For 11 crystals of space group I-4, we calculated the volume per atom, maximum zone-centre phonon frequency without LO shift and minimum optical phonon frequency with SevenNet-0, running SevenNet. Here is what came out.

```
crystal      volume per atom (Å³)  max. phonon at Γ, no LO shift (cm⁻¹)  min. optical phonon at Γ (cm⁻¹)
BPO4                        11.03                               1089.13                           202.49
Ti2SiGeO8                    9.45                                834.23                           103.26
SiGeSn2O8                   10.47                                810.00                            91.70
Mg2SiSnAs4                  26.30                                329.56                            62.38
Zr2HfSiO8                   10.96                                791.56                            61.52
Zr2NbSiO8                   11.01                                771.36                            56.80
Ce2NbVO8                    13.16                                735.99                            36.13
CuAgHgSnTe4                 32.98                                156.86                            32.03
Zr2TiNbO8                   11.38                                616.69                            18.94
BaCaTiSnO6                  13.11                                746.98                           -85.39
TaOsAs2O8                   11.97                                750.43                          -206.50
```

- Where the maximum zone-centre phonon frequency without LO shift is higher, the volume per atom is usually smaller.
- The trend does not hold for BPO4 compared with SiGeSn2O8. With 1089.13 cm⁻¹ against 810.00 cm⁻¹, BPO4 has the higher maximum zone-centre phonon frequency without LO shift, but its volume per atom of 11.03 Å³ is larger than that of SiGeSn2O8, which is 10.47 Å³.
- The same happens with BaCaTiSnO6 and Zr2TiNbO8. At 746.98 cm⁻¹, BaCaTiSnO6 has the higher maximum zone-centre phonon frequency without LO shift (616.69 cm⁻¹ for Zr2TiNbO8), and still its volume per atom of 13.11 Å³ is larger than the 11.38 Å³ found for Zr2TiNbO8.
- Of the crystals in the table, CuAgHgSnTe4 has the largest volume per atom, at 32.98 Å³, and Ti2SiGeO8 the smallest, at 9.45 Å³.
- The mean volume per atom is 20.71 Å³ among the 4 crystals that contain tin and 11.28 Å³ among those that don't.

The phonon frequencies below follow the usual convention, with imaginary frequencies listed as negative numbers. A structure with any of these is not stable in this form.